Density of states near the Fermi level and distance to the site's neighbours for a set of point defects in crystals that contain aluminium

Below are density of states near the Fermi level and distance to the site's neighbours of 9 point defects in crystals that contain aluminium. They come from r2SCAN calculations run in VASP.

```
crystal    crystal structure                      defect  DOS within 0.4 eV of the Fermi level (states/eV per atom)  mean distance to neighbours (Å)
NaAlSi                P4/nmm                      25% Mg                                                       0.20                             3.25
MnAlGe                P4/nmm                      25% Si                                                       0.33                             2.59
ZrAl3                 I4/mmm                    4.17% Ga                                                       0.24                             2.93
SrAlSi                 P-6m2  Ga-doped, cell of 24 atoms                                                       0.35                             2.46
AlCu                     P-1                      20% Ag                                                       0.20                             2.68
Al                       fcc  Hg-doped, cell of 27 atoms                                                       0.36                             2.88
TiTaNbAl9               Fmm2                     3.7% In                                                       0.26                             2.87
AlNi               CsCl type  Sb-doped, cell of 32 atoms                                                       0.40                             2.54
Al4CoRu                 R-3m                      25% Ge                                                       0.46                             2.42
```

On the whole, the density of states near the Fermi level drops as the distance to the site's neighbours rises. One exception involves Hg-doped Al and MnAlGe with 25% Si. Of the two, Hg-doped Al has the larger distance to the site's neighbours, 2.88 Å to 2.59 Å. Its density of states near the Fermi level, at 0.36 states/eV per atom, is higher than the 0.33 states/eV per atom of MnAlGe with 25% Si.